We calculated the shear modulus, density, bulk modulus and mean nearest-neighbour distance of 10 crystals that contain iodine with PET-OMat-S+D3(BJ) in UPET. The table reports the results.

| crystal | shear modulus (GPa) | density (g/cm³) | bulk modulus (GPa) | mean nearest-neighbour distance (Å) |
|---|---|---|---|---|
| Be4IBr6Cl (Pm) | 6 | 3.48 | 10 | 2.17 |
| Be2PI (P3m1) | 20 | 3.73 | 42 | 2.18 |
| Be2IBr3 (Cm) | 6 | 3.74 | 10 | 2.23 |
| KBaI3 (Pnma) | 4 | 3.89 | 11 | 3.42 |
| K8SnPbI12 (P2/m) | 7 | 4.05 | 13 | 3.35 |
| Cs4ZrHfIBr11 (Cm) | 6 | 4.55 | 11 | 2.91 |
| LaAsI6 (R3) | 6 | 4.93 | 11 | 2.91 |
| Sb4SeS3I4 (Pm) | 13 | 5.51 | 21 | 2.74 |
| SnPbI4 (P2/m) | 6 | 5.61 | 13 | 3.20 |
| CdHgI4 (P-4m2) | 6 | 5.64 | 14 | 2.83 |

Crystals with a higher bulk modulus tend to have a higher shear modulus as well. The tendency does not hold for KBaI3 and Be4IBr6Cl. Although the bulk modulus is higher for KBaI3, at 11 GPa compared with 10 GPa, its shear modulus of 4 GPa is lower than the 6 GPa of Be4IBr6Cl.